The values in the table were obtained from SCAN calculations in VASP and cover the lattice parameter a, density of states near the Fermi level and density of 8 crystals of space group P4/nmm.

| crystal | a (Å) | DOS within 0.2 eV of the Fermi level (states/eV per atom) | density (g/cm³) |
|---|---|---|---|
| PtRu | 2.688 | 0.76 | 17.5 |
| TiAl | 2.810 | 0.92 | 3.8 |
| TiVN | 3.031 | 0.45 | 5.7 |
| TiTa | 3.265 | 1.67 | 11.0 |
| TiTaSi | 3.712 | 0.53 | 8.7 |
| TiPdGe | 3.766 | 0.73 | 8.0 |
| HfTaSi | 3.779 | 0.39 | 12.3 |
| ZrTaSi | 3.811 | 0.41 | 9.3 |

- Of the crystals in the table, TiTa had the highest density of states near the Fermi level, at 1.67 states/eV per atom, and HfTaSi the lowest density of states near the Fermi level, at 0.39 states/eV per atom.
- Crystals with a higher density of states near the Fermi level mostly had a smaller lattice parameter a.
- Against this tendency, TiTa had a higher density of states near the Fermi level than PtRu (1.67 states/eV per atom against 0.76 states/eV per atom) but a lattice parameter a that was larger (3.265 Å against 2.688 Å).